Longitudinal speed of sound, mean nearest-neighbour distance, bulk modulus and shear modulus across crystals that contain magnesium

The table below lists longitudinal speed of sound, mean nearest-neighbour distance, bulk modulus and shear modulus for 12 crystals that contain magnesium. All values are calculated, using SevenNet-0 in SevenNet.

```json
[
  {"crystal": "Cs3Mg3Br7Cl2", "structure": "C2/m", "longitudinal speed of sound (km/s)": 2.6, "mean nearest-neighbour distance (Å)": 2.8651, "bulk modulus (GPa)": 16.02, "shear modulus (GPa)": 7.17},
  {"crystal": "CaMgAsBr", "structure": "Pmm2", "longitudinal speed of sound (km/s)": 4.0, "mean nearest-neighbour distance (Å)": 2.6854, "bulk modulus (GPa)": 30.72, "shear modulus (GPa)": 10.26},
  {"crystal": "MgCoTe4", "structure": "P2_1/c", "longitudinal speed of sound (km/s)": 3.5, "mean nearest-neighbour distance (Å)": 2.6473, "bulk modulus (GPa)": 55.27, "shear modulus (GPa)": 18.10},
  {"crystal": "MgCd4HgSe4S2", "structure": "Cm", "longitudinal speed of sound (km/s)": 3.6, "mean nearest-neighbour distance (Å)": 2.5990, "bulk modulus (GPa)": 46.06, "shear modulus (GPa)": 14.21},
  {"crystal": "Mg6Cd2CN", "structure": "P4/mmm", "longitudinal speed of sound (km/s)": 5.2, "mean nearest-neighbour distance (Å)": 2.3799, "bulk modulus (GPa)": 66.93, "shear modulus (GPa)": 26.41},
  {"crystal": "Mg6ZnO7", "structure": "I4/mmm", "longitudinal speed of sound (km/s)": 8.0, "mean nearest-neighbour distance (Å)": 2.1236, "bulk modulus (GPa)": 140.92, "shear modulus (GPa)": 85.22},
  {"crystal": "Mg2ZnCd3O6", "structure": "Cm", "longitudinal speed of sound (km/s)": 5.2, "mean nearest-neighbour distance (Å)": 2.0533, "bulk modulus (GPa)": 103.94, "shear modulus (GPa)": 29.06},
  {"crystal": "MgZn2CdO4", "structure": "I-42m", "longitudinal speed of sound (km/s)": 5.6, "mean nearest-neighbour distance (Å)": 2.0273, "bulk modulus (GPa)": 116.59, "shear modulus (GPa)": 34.85},
  {"crystal": "MgZn4O5", "structure": "R3m", "longitudinal speed of sound (km/s)": 6.0, "mean nearest-neighbour distance (Å)": 2.0005, "bulk modulus (GPa)": 126.03, "shear modulus (GPa)": 38.55},
  {"crystal": "MgZnGe2O6", "structure": "R3", "longitudinal speed of sound (km/s)": 6.8, "mean nearest-neighbour distance (Å)": 1.9214, "bulk modulus (GPa)": 163.95, "shear modulus (GPa)": 65.91},
  {"crystal": "MgSiGeSnN4", "structure": "P1", "longitudinal speed of sound (km/s)": 6.0, "mean nearest-neighbour distance (Å)": 1.9073, "bulk modulus (GPa)": 106.83, "shear modulus (GPa)": 49.87},
  {"crystal": "MgZnSi4O10", "structure": "Amm2", "longitudinal speed of sound (km/s)": 8.1, "mean nearest-neighbour distance (Å)": 1.7466, "bulk modulus (GPa)": 149.58, "shear modulus (GPa)": 76.47}
]
```

There is a rough inverse trend. A larger mean nearest-neighbour distance mostly comes with a lower bulk modulus. The trend breaks for Mg6ZnO7 and MgSiGeSnN4. Their mean nearest-neighbour distances are 2.1236 Å and 1.9073 Å, their bulk moduli 140.92 GPa and 106.83 GPa. So Mg6ZnO7 has the larger mean nearest-neighbour distance but a higher bulk modulus. The largest mean nearest-neighbour distance in the table belongs to Cs3Mg3Br7Cl2 (2.8651 Å). The smallest belongs to MgZnSi4O10 (1.7466 Å).